# Crystals of space group I-4: Poisson's ratio, mean nearest-neighbour distance and shear modulus

Calculated values of Poisson's ratio, mean nearest-neighbour distance and shear modulus for 10 crystals of space group I-4 are collected in the table. The calculations used PET-MAD-S 1.6 in UPET.

| crystal | Poisson's ratio | mean nearest-neighbour distance (Å) | shear modulus (GPa) |
|---|---|---|---|
| Si5CN8 | 0.241 | 1.644 | 175.3 |
| Al4GaP5 | 0.250 | 2.368 | 47.9 |
| HgAl2Se4 | 0.259 | 2.443 | 21.7 |
| Li2AlInSe4 | 0.289 | 2.463 | 17.6 |
| YV2InO8 | 0.345 | 1.818 | 54.0 |
| HfTiV4H8 | 0.355 | 1.815 | 49.1 |
| NaScW2O8 | 0.364 | 1.879 | 29.4 |
| MgCu2PbTe4 | 0.365 | 2.652 | 12.5 |
| MgTiCu2Te4 | 0.398 | 2.619 | 11.0 |
| InTlAg2S4 | 0.400 | 2.510 | 11.4 |

In most cases, the shear modulus is lower where the mean nearest-neighbour distance is larger. Against the trend, the shear modulus of Al4GaP5 (47.9 GPa) is higher than that of NaScW2O8 (29.4 GPa), even though the mean nearest-neighbour distance of Al4GaP5 is larger, 2.368 Å against 1.879 Å. Looking at the shear modulus alone, the range runs from 11.0 GPa for MgTiCu2Te4 to 175.3 GPa for Si5CN8.